# Calculated longitudinal speed of sound, minimum optical phonon frequency, elastic constant C33 and transverse speed of sound of crystals that contain germanium

The following values of the longitudinal speed of sound, minimum optical phonon frequency, elastic constant C33 and transverse speed of sound refer to 8 crystals that contain germanium and were obtained from PET-OMat-S calculations performed with UPET.

| crystal | structure | longitudinal speed of sound (km/s) | min. optical phonon at Γ (cm⁻¹) | C33 (GPa) | transverse speed of sound (km/s) |
|---|---|---|---|---|---|
| VGeO4 | I4_1md | 8.528 | 161 | 423.5 | 4.772 |
| YV3Mn3Ge6 | P6mm | 6.099 | 105 | 320.8 | 3.696 |
| Pt4SiGe | P4/mmm | 4.161 | 71 | 219.3 | 1.947 |
| CeNi2SiGe | I4mm | 5.045 | 71 | 180.3 | 2.620 |
| TaIrRuGe | P4mm | 4.726 | 67 | 382.5 | 2.265 |
| NiPdGe4 | R-3m | 4.167 | 53 | 126.5 | 1.851 |
| GeSn3C2 | P6_3mc | 4.442 | 32 | 133.4 | 2.392 |
| Cd3Ge3B2C2 | P-6m2 | 4.231 | -227 | 106.5 | 1.843 |

With 161 cm⁻¹, VGeO4 shows the highest minimum optical phonon frequency of the set, while Cd3Ge3B2C2, with -227 cm⁻¹, shows the lowest. The elastic constant C33 and the minimum optical phonon frequency tend to increase together: where the elastic constant C33 is higher, the minimum optical phonon frequency is mostly higher too. An exception is TaIrRuGe compared with Pt4SiGe: its elastic constant C33 is higher, 382.5 GPa against 219.3 GPa, yet its minimum optical phonon frequency, 67 cm⁻¹, is lower than the 71 cm⁻¹ of Pt4SiGe. The phonon frequencies are listed in the table. By convention, an imaginary frequency is given as a negative number, and any such frequency shows that the structure is unstable in this form. Whether each of these crystals can actually be synthesized is not shown by such calculations. Some are known only as hypothetical structures.